# Calculated degree of spin polarisation near the Fermi level and density for crystals that contain bismuth

This page collects calculated values of degree of spin polarisation near the Fermi level and density for 7 crystals that contain bismuth. All calculations were carried out in SIESTA with AM05.

```
crystal            degree of spin polarisation (%)  density (g/cm³)
Al2RuBiO6 (R3)                                92.1            7.255
CaCoNiBi2 (I-4m2)                             38.6            8.683
FeRuBi2O6 (C2/m)                              33.1            9.179
AlFeBi2O6 (C2/m)                              59.2            8.992
FeRuBi2O6 (R3)                                21.2            9.148
Sc2RuBiO6 (R3)                                94.3            6.609
Fe2RuBiO6 (R3)                                82.4            7.548
```

The degrees of spin polarisation near the Fermi level and densities broadly run against each other: where the degree of spin polarisation near the Fermi level is higher, the density is mostly lower. The trend does not hold for FeRuBi2O6 (C2/m) and FeRuBi2O6 (R3). Although the degree of spin polarisation near the Fermi level of FeRuBi2O6 (C2/m) is higher (33.1 % compared with 21.2 %), its density of 9.179 g/cm³ is higher than the 9.148 g/cm³ of FeRuBi2O6 (R3).